### A worked example: formation energy, volume per atom and density in crystals of space group P-3m1 that contain gallium

We calculated the formation energy, volume per atom and density of 13 crystals of space group P-3m1 that contain gallium with PET-OMAD-S, running the calculations in UPET. The table gathers the results. Note the difference in origin: the mean atomic mass follows from the formula, not from the calculations.

| crystal | formation energy (eV/atom) | mean atomic mass (u) | volume per atom (Å³) | density (g/cm³) |
|---|---|---|---|---|
| Ga3Pt2 | -0.60 | 120 | 16.27 | 12.2 |
| BaGa2Au3 | -0.47 | 145 | 21.71 | 11.1 |
| Mg2AlGaAu4 | -0.49 | 117 | 17.70 | 10.9 |
| Lu2ScGa9 | -0.52 | 85 | 17.40 | 8.1 |
| NbGaTe2 | -0.20 | 104 | 24.23 | 7.2 |
| GaIn2Te3 | -0.27 | 114 | 27.50 | 6.9 |
| ScGaInN3 | -0.67 | 45 | 11.04 | 6.8 |
| YGa2N3 | -0.63 | 45 | 11.02 | 6.8 |
| AlGa2N3 | -0.57 | 35 | 9.04 | 6.4 |
| GaIn2Se3 | -0.42 | 89 | 23.28 | 6.4 |
| Ga3AsP2 | -0.07 | 58 | 17.22 | 5.6 |
| GaIn2S3 | -0.45 | 66 | 20.86 | 5.2 |
| Ti4AlGaC2 | -0.80 | 39 | 13.48 | 4.8 |

Scanning the volume per atom column, you will find the largest value for GaIn2Te3, at 27.50 Å³, and the smallest for AlGa2N3, at 9.04 Å³. There is a tendency here, though not a strict law. A higher formation energy generally goes with a larger volume per atom. Not every pair follows this rule. Ga3AsP2 has a higher formation energy than BaGa2Au3 (-0.07 eV/atom against -0.47 eV/atom), yet its volume per atom is smaller: 17.22 Å³ against 21.71 Å³.